RPBE calculations in VASP 6.6.1 give the densities of states near the Fermi level of the 10 crystals that contain nitrogen listed here. The mean atomic mass follows directly from each formula.

```json
[
  {"crystal": "TiN (NiAs type)", "DOS within 0.2 eV of the Fermi level (states/eV per atom)": 0.387, "mean atomic mass (u)": 31},
  {"crystal": "NbN (NiAs type)", "DOS within 0.2 eV of the Fermi level (states/eV per atom)": 0.216, "mean atomic mass (u)": 53},
  {"crystal": "ZrHfAlN3 (P3m1)", "DOS within 0.2 eV of the Fermi level (states/eV per atom)": 0.162, "mean atomic mass (u)": 56},
  {"crystal": "Zr2Nb2CN (P4mm)", "DOS within 0.2 eV of the Fermi level (states/eV per atom)": 0.676, "mean atomic mass (u)": 66},
  {"crystal": "Hf2TiNbN4 (I-4m2)", "DOS within 0.2 eV of the Fermi level (states/eV per atom)": 0.446, "mean atomic mass (u)": 69},
  {"crystal": "ZrHf2NbN4 (I-4m2)", "DOS within 0.2 eV of the Fermi level (states/eV per atom)": 0.395, "mean atomic mass (u)": 75},
  {"crystal": "HfMoN2 (P-6m2)", "DOS within 0.2 eV of the Fermi level (states/eV per atom)": 0.644, "mean atomic mass (u)": 76},
  {"crystal": "Hf2TiTaN4 (I-4m2)", "DOS within 0.2 eV of the Fermi level (states/eV per atom)": 0.424, "mean atomic mass (u)": 80},
  {"crystal": "HfN (NiAs type)", "DOS within 0.2 eV of the Fermi level (states/eV per atom)": 0.266, "mean atomic mass (u)": 96},
  {"crystal": "Hf2PN (R-3m)", "DOS within 0.2 eV of the Fermi level (states/eV per atom)": 0.226, "mean atomic mass (u)": 100}
]
```

The density of states near the Fermi level is highest for Zr2Nb2CN and lowest for ZrHfAlN3, at 0.676 states/eV per atom and 0.162 states/eV per atom. No clear link between density of states near the Fermi level and mean atomic mass appears in these data.